Crystals that contain tin: mean nearest-neighbour distance and band gap

For 17 crystals that contain tin we calculated the mean nearest-neighbour distance and band gap with r2SCAN+D3(BJ)-ATM, using the unnamed plane-wave code. The results are collected in the table below. The mean atomic mass given in the table is derived from the composition alone and is not a result of the calculations.

| crystal | structure | mean atomic mass (u) | mean nearest-neighbour distance (Å) | band gap (eV) |
|---|---|---|---|---|
| Cs2SnF6 | Fm-3m | 55 | 2.2534 | 6.814 |
| SnH9C3Cl | P2_1/m | 14 | 1.2587 | 5.184 |
| Sn2Sb2O7 | Fd-3m | 54 | 2.1119 | 2.391 |
| SnO2 | I4_1/amd | 50 | 2.0511 | 2.378 |
| SnO2 | Pbcn | 50 | 2.0311 | 2.133 |
| ZnSnO3 | R3c | 46 | 1.9998 | 2.050 |
| SnS2 | P6_3mc | 61 | 2.5704 | 1.629 |
| HfSn3S8 | P-3m1 | 66 | 2.5631 | 1.050 |
| Ge3Sn3N8 | Imm2 | 49 | 1.9884 | 0.993 |
| ZnSnAsP | R3m | 72 | 2.4509 | 0.280 |
| WSnS4 | P-6m2 | 72 | 2.4962 | 0.154 |
| Cu3Sn | P6_3/mmc | 77 | 2.6019 | 0.000 |
| Ag3Sn | Pmmn | 111 | 2.9392 | 0.000 |
| Ge3Sn3As8 | R-3m | 84 | 2.5570 | 0.000 |
| SiSn | NiAs type | 73 | 2.8142 | 0.000 |
| W2MoSnS8 | Pmm2 | 70 | 2.4288 | 0.000 |
| W3SnS8 | Imm2 | 77 | 2.4275 | 0.000 |

Ag3Sn shows the largest mean nearest-neighbour distance (2.9392 Å) and SnH9C3Cl the smallest (1.2587 Å). The mean nearest-neighbour distance and the mean atomic mass broadly increase together across the table. SnS2 and W3SnS8 depart from this pattern: with 2.5704 Å against 2.4275 Å, SnS2 has the larger mean nearest-neighbour distance, yet its mean atomic mass of 61 u is lower than the 77 u found for W3SnS8. The calculations say nothing about the synthesisability of these crystals, some of which have been proposed only on paper.